Band gap and mean nearest-neighbour distance calculated for crystals that contain oxygen

For 15 crystals that contain oxygen, the band gap and mean nearest-neighbour distance were computed at the PBEsol level with VASP 6.6.1. The results are collected in the table. No calculation is required for the mean atomic mass, which is determined by the formula.

| crystal | structure | band gap (eV) | mean nearest-neighbour distance (Å) | mean atomic mass (u) |
|---|---|---|---|---|
| WSi2GeO8 | P3 | 0.0 | 1.66 | 36.7 |
| MgNbO3 | cubic perovskite | 0.0 | 2.14 | 33.0 |
| InCuO | C2/c | 0.0 | 1.99 | 64.8 |
| SrCuO2 | P4/mmm | 0.0 | 2.11 | 45.8 |
| MoSeO4 | Cmmm | 0.0 | 1.98 | 39.8 |
| KGdRu2O6 | P4/mmm | 0.0 | 2.08 | 49.4 |
| NaAuO2 | C2/m | 1.2 | 2.11 | 63.0 |
| Gd2SeO2 | P-3m1 | 1.3 | 2.43 | 85.1 |
| CsRbO2 | Pmmm | 1.8 | 2.18 | 62.6 |
| Hf3SiO8 | P-4m2 | 1.9 | 1.97 | 57.6 |
| HfTiSi2O8 | I-4 | 2.5 | 1.73 | 34.2 |
| LiLa3Au2O6 | C2/m | 2.8 | 2.06 | 76.1 |
| GeCO4 | P2_1 | 3.5 | 1.51 | 24.8 |
| MgAlGaO4 | Imma | 3.9 | 1.94 | 26.4 |
| CsHSO4 | P2_1/c | 5.6 | 1.57 | 32.9 |

Among the crystals listed, Gd2SeO2 has the largest mean nearest-neighbour distance, at 2.43 Å, and GeCO4 the smallest, at 1.51 Å. The mean atomic mass is mostly higher where the mean nearest-neighbour distance is larger. An exception is formed by MgNbO3 and Hf3SiO8: the mean nearest-neighbour distance of MgNbO3 (2.14 Å) is larger than that of Hf3SiO8 (1.97 Å), yet its mean atomic mass (33.0 u) is lower than that of Hf3SiO8 (57.6 u). The tendency is likewise not followed by SrCuO2 and InCuO. The larger mean nearest-neighbour distance is found for SrCuO2 (2.11 Å, compared with 1.99 Å for InCuO), while the mean atomic mass of SrCuO2, 45.8 u, is lower than that of InCuO, 64.8 u.